Fermi velocity and density of states near the Fermi level of crystals of the CsCl type

The workflow computed Fermi velocity and density of states near the Fermi level for 11 crystals of the CsCl type. It used AM05 as the method and Elk as the program. The results are collected in the following table. The crystal structures were relaxed beforehand with r2SCAN. The column for mean atomic mass does not come from the calculations. It is derived from the formula of each crystal.

```
crystal  mean Fermi velocity (×10⁵ m/s)  mean atomic mass (u)  DOS within 0.2 eV of the Fermi level (states/eV per atom)
SnTe                               7.51                123.16                                                        0.7
TaRu                               3.40                141.01                                                        1.6
ZnAg                              14.55                 86.62                                                        0.2
MgZn                              12.85                 44.84                                                        0.3
LaTe                               3.75                133.25                                                        1.0
NbMo                               8.43                 94.43                                                        0.6
AlAu                              10.62                111.98                                                        0.4
ScCd                               3.12                 78.68                                                        1.1
CdAu                              15.06                154.69                                                        0.2
ZnCu                              13.43                 64.46                                                        0.2
AlRu                               5.63                 64.03                                                        0.8
```

The Fermi velocity and the density of states near the Fermi level mostly move in opposite directions. Where the Fermi velocity is higher, the density of states near the Fermi level is usually lower. Compare TaRu with ScCd. The Fermi velocity is 3.40 ×10⁵ m/s for TaRu and 3.12 ×10⁵ m/s for ScCd, so it is higher for TaRu. The density of states near the Fermi level is 1.6 states/eV per atom for TaRu and 1.1 states/eV per atom for ScCd, which is higher for TaRu. Averaged over the 3 crystals that contain zinc, the density of states near the Fermi level is 0.2 states/eV per atom. Averaged over the others, it is 0.8 states/eV per atom.